Bulk modulus, shear modulus, Fermi velocity and lattice parameter a across crystals of the CsCl type

We calculated the bulk modulus, shear modulus, Fermi velocity and lattice parameter a of 19 crystals of the CsCl type with LDA, using VASP, and collected the results in the table below.

| crystal | bulk modulus (GPa) | shear modulus (GPa) | mean Fermi velocity (×10⁵ m/s) | a (Å) |
|---|---|---|---|---|
| VMn | 283 | 130.51 | 5.326 | 2.81 |
| AlRu | 234 | 119.84 | 5.728 | 2.96 |
| AlFe | 203 | 119.00 | 3.284 | 2.82 |
| MnFe | 290 | 111.71 | 2.937 | 2.74 |
| VRu | 293 | 89.93 | 3.240 | 2.95 |
| MgRh | 141 | 67.42 | 6.103 | 3.05 |
| VCr | 256 | 65.37 | 5.286 | 2.85 |
| BeAu | 179 | 55.68 | 13.241 | 2.91 |
| TaNb | 206 | 50.23 | 5.507 | 3.26 |
| VFe | 268 | 49.79 | 2.586 | 2.81 |
| MnZn | 160 | 47.23 | 2.696 | 2.90 |
| CeTe | 68 | 39.50 | 1.013 | 3.76 |
| YRh | 132 | 38.19 | 4.891 | 3.35 |
| ScCd | 85 | 37.82 | 3.137 | 3.44 |
| YAg | 82 | 33.26 | 5.365 | 3.54 |
| GaPd | 176 | 30.68 | 8.942 | 3.04 |
| CdAg | 114 | 22.09 | 14.773 | 3.27 |
| LiAg | 59 | 16.65 | 10.133 | 3.05 |
| MgTl | 44 | 5.97 | 13.702 | 3.57 |

CeTe has the largest lattice parameter a in the table, at 3.76 Å. MnFe has the smallest lattice parameter a, at 2.74 Å. On the whole, the lattice parameter a drops as the bulk modulus rises, though not in every case. VRu and AlFe are an exception. VRu has a higher bulk modulus than AlFe (293 GPa and 203 GPa), but a larger lattice parameter a (2.95 Å and 2.82 Å). Likewise, TaNb has a higher bulk modulus than MnZn, at 206 GPa against 160 GPa, and still a larger lattice parameter a, at 3.26 Å against 2.90 Å. Crystals that contain iron (3 of them) average 2.79 Å in lattice parameter a, against 3.17 Å for the remainder.